Comparing effective electron mass, Young's modulus and minimum direct gap across crystals that contain oxygen

For 11 crystals that contain oxygen, we worked out the effective electron mass, Young's modulus and minimum direct gap. The method was PBE, and the program was the unnamed code. The table shows the values.

| crystal | electron mass (mₑ) | Young's modulus (GPa) | minimum direct gap (eV) |
|---|---|---|---|
| GaPO4 (I-4) | 0.6 | 47.7 | 4.87 |
| BaSrHf2O6 (P4/mmm) | 0.5 | 240.9 | 3.88 |
| KZr2BiO6 (C2/m) | 1.3 | 87.1 | 3.17 |
| CaZr2PbO6 (Cmmm) | 0.7 | 207.5 | 3.04 |
| HfPbO3 (cubic perovskite) | 0.3 | 216.2 | 2.46 |
| CaSn2PbO6 (P4/mmm) | 0.2 | 204.0 | 2.15 |
| LaGaIn2O6 (R3) | 0.2 | 137.9 | 2.07 |
| ScAl2InO6 (P2_1/c) | 0.4 | 159.7 | 1.94 |
| GaInO3 (R-3) | 0.2 | 181.6 | 1.68 |
| TiSiO4 (Cmmm) | 0.8 | 359.8 | 1.11 |
| ZnAlTlO4 (R3m) | 0.2 | 135.3 | 0.90 |

TiSiO4 has the highest Young's modulus in the table, at 359.8 GPa. GaPO4 has the lowest Young's modulus, at 47.7 GPa. We see no clear link between the minimum direct gap and the Young's modulus here. We split the table into two groups. The 3 crystals that contain gallium have a mean Young's modulus of 122.4 GPa. The others average 201.3 GPa.